Mean nearest-neighbour distance and formation energy of crystals of four elements

For 17 crystals of four elements, the table gives the mean nearest-neighbour distance and formation energy as calculated with vdW-DF-cx in SIESTA.

| crystal | structure | mean nearest-neighbour distance (Å) | formation energy (eV/atom) |
|---|---|---|---|
| Zr10AlSi6Sn | P-31m | 2.7642 | −0.74 |
| GaInBiCl | P6_3mc | 2.7602 | −0.34 |
| Mg2ZnCdTe4 | Cm | 2.7490 | −0.57 |
| BaHgAsF | P4/nmm | 2.7284 | −1.97 |
| Ti2NbMoSi4 | Pmm2 | 2.6073 | −0.44 |
| Ti2VMoSi4 | Pmm2 | 2.5959 | −0.43 |
| WMoTeSe3 | P3m1 | 2.5850 | −0.48 |
| SrTiNi2Bi2 | R3m | 2.5832 | −0.36 |
| Cu2SnPbS5 | P3m1 | 2.5462 | −0.34 |
| AlAuPCl | R3m | 2.5252 | −0.32 |
| Al2In2SbP3 | Amm2 | 2.4865 | −0.26 |
| Re3SnSe4S4 | Pmm2 | 2.4668 | −0.26 |
| TiZnCu2Se4 | I-42m | 2.4325 | −0.49 |
| InBiSeO2 | I4mm | 2.4282 | −1.05 |
| AlAgSeS | I2_12_12_1 | 2.3791 | −0.71 |
| Ba2LaRuO6 | R-3 | 2.1633 | −2.67 |
| LaYAl2O6 | R32 | 1.9938 | −3.66 |

Across these crystals, mean nearest-neighbour distance and formation energy do not follow each other in any clear way. Zr10AlSi6Sn tops the table in mean nearest-neighbour distance with 2.7642 Å, while LaYAl2O6 is at the bottom with 1.9938 Å.

Whether every one of these crystals can actually be made is not settled by such calculations. Some exist only on paper.